The table lists the density of states near the Fermi level and work function of 9 films with (110) faces, calculated with optB88-vdW in SIESTA. Before these calculations, the crystal structures were relaxed with PBEsol.

```
crystal,crystal structure,film,DOS within 0.2 eV of the Fermi level (states/eV per atom),work function (eV)
LaC2(110),I4/mmm,16.5 Å,0.338,2.40
Hf4CuAu(110),–,"9 Å, Cu at the surface",1.249,3.33
Y3CdHg2Pt3(110),–,"8 Å, Hg at the surface",0.611,3.43
TiVGe4(110),F222,8.5 Å,0.603,4.01
V2W3(110),C2/m,8.2 Å,0.923,4.15
Ti2Ni2GeSn(110),–,"8 Å, Sn at the surface",0.623,4.45
MnFeNiPd(110),P4mm,3.8 Å,0.879,4.52
TiAlRu2(110),Heusler,6.4 Å,0.655,4.55
AlPd(110),CsCl type,8.6 Å,0.387,4.69
```

Of all entries, Hf4CuAu(110) has the highest density of states near the Fermi level, at 1.249 states/eV per atom, and LaC2(110) the lowest density of states near the Fermi level, at 0.338 states/eV per atom. We find no clear pattern between the density of states near the Fermi level and the work function in these crystals. A similar density of states near the Fermi level, 0.611 states/eV per atom for Y3CdHg2Pt3(110) and 0.623 states/eV per atom for Ti2Ni2GeSn(110), does not bring a similar work function. The values are 3.43 eV and 4.45 eV.